The table below gives the volume per atom, density and effective electron mass for 7 crystals that contain indium. All values were obtained from PBEsol calculations carried out in VASP.

```
crystal       structure  volume per atom (Å³)  density (g/cm³)  electron mass (mₑ)
LaIn4Bi3O12          Pm                 13.74            8.563                0.97
Sc2Ga2InN5         C2/m                 10.82            6.357                0.54
Sc4AlGa2InN8         Cm                 10.60            5.611                0.41
YAl3Ga3InN8          Pm                 12.22            5.147                0.22
LaIn2N3           P-3m1                 14.26            7.971                0.13
AlGa3InAs4P          Cm                 23.19            4.881                0.05
In3AsP2          Cmc2_1                 26.28            5.068                0.03
```

For the majority of entries, a crystal whose volume per atom is larger than that of another has a smaller effective electron mass. This trend is not without exceptions. LaIn4Bi3O12 has a larger volume per atom than Sc4AlGa2InN8 (13.74 Å³ against 10.60 Å³), yet its effective electron mass is larger (0.97 mₑ against 0.41 mₑ). The largest volume per atom in the table belongs to In3AsP2 (26.28 Å³) and the smallest volume per atom to Sc4AlGa2InN8 (10.60 Å³).